For 12 films with (100) faces, the surface energy, minimum direct gap and electron affinity were calculated with PBE, using CP2K 2026.2. The values are given in the table below.

| crystal | crystal structure | film | surface energy (J/m²) | minimum direct gap (eV) | electron affinity (eV) |
|---|---|---|---|---|---|
| NbGaO4(100) | Cmmm | 13.1 Å | 1.310 | 1.41 | 6.2 |
| TiO2(100) | Pbcn | 4.5 Å | 1.026 | 3.10 | 4.8 |
| Mg2Zn3O5(100) | C2/m | 3.4 Å | 0.864 | 1.91 | 4.2 |
| Sc2GeTe2Se2(100) | Imm2 | 8.6 Å | 0.208 | 0.63 | 4.1 |
| SiGeO4(100) | C2 | 4.2 Å | 0.486 | 4.32 | 4.0 |
| SrBiBrO2(100) | Cmcm | 5.9 Å | 0.685 | 2.24 | 3.9 |
| Pb3TeSe2(100) | Immm | 9.6 Å | 0.203 | 0.76 | 3.9 |
| MgZnO2(100) | Pmn2_1 | 5.0 Å | 1.180 | 2.21 | 3.6 |
| AlB2N3(100) | Imm2 | 6.8 Å | 1.772 | 2.44 | 3.3 |
| ScAlN2(100) | C2/m | 13.1 Å | 1.056 | 1.07 | 3.1 |
| LaZnSbO(100) | P4/nmm | 6.4 Å | 0.674 | 0.25 | 2.6 |
| SrI2(100) | Pnma | 12.6 Å | 0.072 | 3.83 | 2.3 |

No clear relation between the surface energy and the minimum direct gap is seen in this table. The minimum direct gap ranges from 0.25 eV for LaZnSbO(100) to 4.32 eV for SiGeO4(100).